The table that follows gives calculated values of mean nearest-neighbour distance and surface energy for 7 films with (0001) faces that contain gold. All calculations were run in UPET with PET-MAD-S 1.6.

| crystal | crystal structure | film | mean nearest-neighbour distance (Å) | surface energy (J/m²) |
|---|---|---|---|---|
| Cu9Au2Pt(0001) | P-3m1 | 6.4 Å | 2.568 | 1.4 |
| CuAu2(0001) | P-3m1 | 20.1 Å | 2.657 | 0.7 |
| Mg3Au(0001) | P6_3/mmc | 8.5 Å | 2.765 | 0.9 |
| Ag3Au(0001) | P6_3/mmc | 4.7 Å | 2.900 | 0.9 |
| Au(0001) | hcp | 7.3 Å | 2.903 | 0.7 |
| Ag3Au2(0001) | R-3m | 11.8 Å | 2.915 | 1.0 |
| LaAu3(0001) | P6_3/mmc | 9.4 Å | 2.949 | 1.0 |

The mean nearest-neighbour distance ranges from 2.568 Å for Cu9Au2Pt(0001) to 2.949 Å for LaAu3(0001). In this set, knowing the mean nearest-neighbour distance of a crystal says little about its surface energy. Despite an almost equal mean nearest-neighbour distance, 2.903 Å for Au(0001) and 2.915 Å for Ag3Au2(0001), the two crystals show a distinctly different surface energy: 0.7 J/m² and 1.0 J/m², respectively.